Below you will find 15 crystals that contain oxygen, each with its elastic constant C44, density and elastic constant C13. These numbers were calculated, not measured: the method is SevenNet-l3i5, and the program is SevenNet.

| crystal | C44 (GPa) | density (g/cm³) | C13 (GPa) |
|---|---|---|---|
| HfGeO4 (R-3m) | 167.6 | 8.5 | 199.29 |
| HfSnO4 (P-42_1m) | 88.0 | 7.9 | 143.29 |
| ZrTiO2 (P-6) | 107.7 | 6.2 | 131.18 |
| ZrTiCo2O6 (R3) | 36.9 | 5.2 | 104.93 |
| LuAl3O6 (R3) | 98.7 | 6.0 | 98.98 |
| YScTi2O6 (P3m1) | 61.5 | 4.8 | 98.47 |
| LaScO3 (R32) | 46.7 | 5.3 | 83.94 |
| HfTiGaCuO6 (R3) | 19.8 | 6.9 | 83.74 |
| Mg2Ge3O8 (P6_3mc) | 49.9 | 4.7 | 80.19 |
| SrFeCO2 (P4/mmm) | 57.8 | 5.1 | 80.00 |
| In2CdSnO6 (P-6m2) | 39.9 | 6.5 | 77.98 |
| VMnB2O6 (R-3) | 47.7 | 3.8 | 71.88 |
| Ce2AuO4 (I4/mmm) | 4.1 | 8.7 | 68.01 |
| BaHfFe2O6 (R3) | 32.8 | 6.7 | 53.03 |
| GeO2 (P4_12_12) | 40.7 | 3.7 | 8.70 |

As a general tendency, the elastic constant C13 is higher where the elastic constant C44 is higher. Here is one case that does not fit: the elastic constant C44 is 57.8 GPa for SrFeCO2 and 36.9 GPa for ZrTiCo2O6, while the elastic constant C13 is 80.00 GPa for SrFeCO2 and 104.93 GPa for ZrTiCo2O6, so SrFeCO2 has the lower elastic constant C13 of the two. Of all the crystals in the table, HfGeO4 has the highest elastic constant C13, 199.29 GPa, and GeO2 has the lowest, 8.70 GPa.